# Crystals of the Cu3Au type compared by mean nearest-neighbour distance and minimum optical phonon frequency

For 19 crystals of the Cu3Au type we calculated the mean nearest-neighbour distance and minimum optical phonon frequency with PET-MAD-S 1.6, using UPET. The results are collected in the table below.

```
crystal  mean nearest-neighbour distance (Å)  min. optical phonon at Γ (cm⁻¹)
InSn3                                   3.36                           -53.53
NaSn3                                   3.33                           -40.45
AgSn3                                   3.26                           -33.21
CaSn3                                   3.35                           -30.82
YGa3                                    3.01                            58.45
LiIn3                                   3.18                            59.67
LaIn3                                   3.35                            63.45
LiAg3                                   2.86                            81.29
InAg3                                   2.97                            92.84
TaAg3                                   2.90                            95.12
PaIr3                                   2.89                           112.22
ScPt3                                   2.82                           116.43
NbW3                                    2.87                           118.58
Pd3Pt                                   2.77                           134.19
TaIr3                                   2.76                           134.40
Al3Rh                                   2.71                           147.07
LiAl3                                   2.83                           203.85
ScAl3                                   2.90                           222.78
TiAl3                                   2.80                           277.68
```

In most rows, a larger mean nearest-neighbour distance is paired with a lower minimum optical phonon frequency. Treat this as a tendency, not a rule. A counterexample: ScAl3 (mean nearest-neighbour distance 2.90 Å, minimum optical phonon frequency 222.78 cm⁻¹) and ScPt3 (mean nearest-neighbour distance 2.82 Å, minimum optical phonon frequency 116.43 cm⁻¹). The mean nearest-neighbour distance of ScAl3 is larger, yet its minimum optical phonon frequency is higher. Of the crystals listed, InSn3 has the largest mean nearest-neighbour distance (3.36 Å) and Al3Rh has the smallest mean nearest-neighbour distance (2.71 Å). With almost equal mean nearest-neighbour distance, 2.82 Å for ScPt3 and 2.80 Å for TiAl3, the two crystals still differ clearly in minimum optical phonon frequency, at 116.43 cm⁻¹ and 277.68 cm⁻¹. The phonon frequencies are listed in the table. Where a value is negative, the frequency is in fact imaginary, and the structure is not stable in the form shown.